**Calculated surface energy, ionisation energy, electron affinity and mean nearest-neighbour distance of films with (110) faces**

Below, 10 films with (110) faces are listed together with their surface energy, ionisation energy, electron affinity and mean nearest-neighbour distance, which were obtained from WC calculations in SIESTA.

```
crystal,crystal structure,film,surface energy (J/m²),ionisation energy (eV),electron affinity (eV),mean nearest-neighbour distance (Å)
FeN(110),zinc blende,6.0 Å,1.7,5.04,5.0,1.7640
YVO4(110),I4_1/amd,10.1 Å,0.9,7.34,4.6,1.8043
Sr2SnO4(110),Cmce,10.4 Å,1.3,4.87,2.9,2.1604
ScInN2(110),P4/mmm,4.6 Å,1.1,3.82,3.7,2.1904
SnS2(110),I-42d,9.7 Å,0.6,6.33,5.0,2.3849
GaCuSe2(110),I-42d,9.9 Å,0.5,5.21,4.1,2.3961
SnS(110),Pnma,3.8 Å,0.4,5.08,4.2,2.6540
GaBi(110),zinc blende,9.1 Å,0.4,3.91,3.8,2.7541
SrTe(110),rock salt,7.1 Å,0.8,3.40,2.3,3.2565
K2IBr(110),P4/mmm,14.8 Å,0.2,5.02,1.4,3.4411
```

For FeN(110) a surface energy of 1.7 J/m² was obtained, the highest in the set, and for K2IBr(110) one of 0.2 J/m², the lowest. Crystals with a higher surface energy tend to have a smaller mean nearest-neighbour distance. One exception is given by SrTe(110), whose surface energy (0.8 J/m²) is higher than that of GaCuSe2(110) (0.5 J/m²) while its mean nearest-neighbour distance (3.2565 Å) is larger than that of GaCuSe2(110) (2.3961 Å).